## Calculated maximum atomic spin moments of crystals of three elements

Listed here are 10 crystals of three elements together with their maximum atomic spin moments. The calculations used r2SCAN as implemented in VASP. Before these calculations, all structures had been relaxed with PBEsol. The mean atomic mass is not a calculated result. It follows from the formula.

```
crystal,max. spin moment of an atom (μB),mean atomic mass (u)
AlFe2W (Heusler),0.654,80.6
Ba2FeTe3 (P-6),3.374,118.9
V2Ga3As3 (R32),1.729,67.0
Fe3CoNi8 (C2/m),3.095,58.0
LaGdAu4 (F-43m),6.913,180.7
TaVO4 (I-4m2),1.861,49.3
Co2Pd5Pt (Pm),2.196,105.6
CrAuS2 (R-3m),2.957,78.3
LaMn4In8 (I4/mmm),3.620,98.2
MnFeO3 (R3c),3.971,31.8
```

LaGdAu4 and AlFe2W mark the two ends of the range in maximum atomic spin moment, with 6.913 μB and 0.654 μB. Across these crystals, knowing the mean atomic mass says little about the maximum atomic spin moment.